# How crystals that contain selenium differ in maximum zone-centre phonon frequency without LO shift, minimum optical phonon frequency and volume per atom

None of the values below were measured. The maximum zone-centre phonon frequency without LO shift, minimum optical phonon frequency and volume per atom of these 9 crystals that contain selenium were calculated with PBE+D3(BJ) in VASP.

```
crystal          max. phonon at Γ, no LO shift (cm⁻¹)  min. optical phonon at Γ (cm⁻¹)  volume per atom (Å³)
SiSeS (P3m1)                                   515.94                           177.56                 19.29
WMoSe2S2 (Pm)                                  428.96                           122.73                 18.60
InSbSe3 (R3m)                                  204.49                            47.25                 25.70
Cd2SeS (P-4m2)                                 250.27                            44.27                 26.89
Sb4Te5Se (P2/m)                                174.41                            43.41                 30.63
ZrSnSe2S2 (Pm)                                 318.41                            38.12                 24.04
Sb4Te3Se2S (Cm)                                212.47                            35.50                 28.32
MoTeSe (P6_3mc)                                321.21                            31.37                 21.79
Ga2Se3 (R-3m)                                  237.30                           -93.51                 21.17
```

- Looking at volume per atom alone, Sb4Te5Se leads with 30.63 Å³, and WMoSe2S2 trails with 18.60 Å³.
- By and large, the higher the maximum zone-centre phonon frequency without LO shift, the smaller the volume per atom.
- Not every pair fits. With a maximum zone-centre phonon frequency without LO shift of 318.41 cm⁻¹, ZrSnSe2S2 is ahead of Ga2Se3 at 237.30 cm⁻¹, but its volume per atom of 24.04 Å³ is larger than the 21.17 Å³ of Ga2Se3.
- Among the 3 crystals that contain antimony, the mean volume per atom is 28.22 Å³. For all the others it is 21.96 Å³.

Among the phonon frequencies listed, negative values mark imaginary frequencies, and those indicate that the structure is not stable in its present form.